Here are calculated maximum atomic spin moments for 10 crystals with the cubic perovskite structure. The calculations were done with HSE06 in VASP 6.6.1. The crystal structures were relaxed with r2SCAN before these calculations. The mean atomic mass needs no calculation and follows directly from each formula.

| crystal | max. spin moment of an atom (μB) | mean atomic mass (u) |
|---|---|---|
| BaVO3 | 1.110 | 47 |
| SrRuO3 | 1.402 | 47 |
| KNiF3 | 1.760 | 31 |
| VAlO3 | 1.977 | 25 |
| BaCrO3 | 2.254 | 47 |
| CrPbO3 | 2.428 | 61 |
| LaCrO3 | 2.777 | 48 |
| BaFeO3 | 3.767 | 48 |
| LaMnO3 | 3.848 | 48 |
| LaFeO3 | 4.261 | 49 |

Where the maximum atomic spin moment is larger, the mean atomic mass is usually higher too. VAlO3 does not fit the trend. Compared with BaVO3, its maximum atomic spin moment is larger (1.977 μB against 1.110 μB), while its mean atomic mass is lower (25 u against 47 u).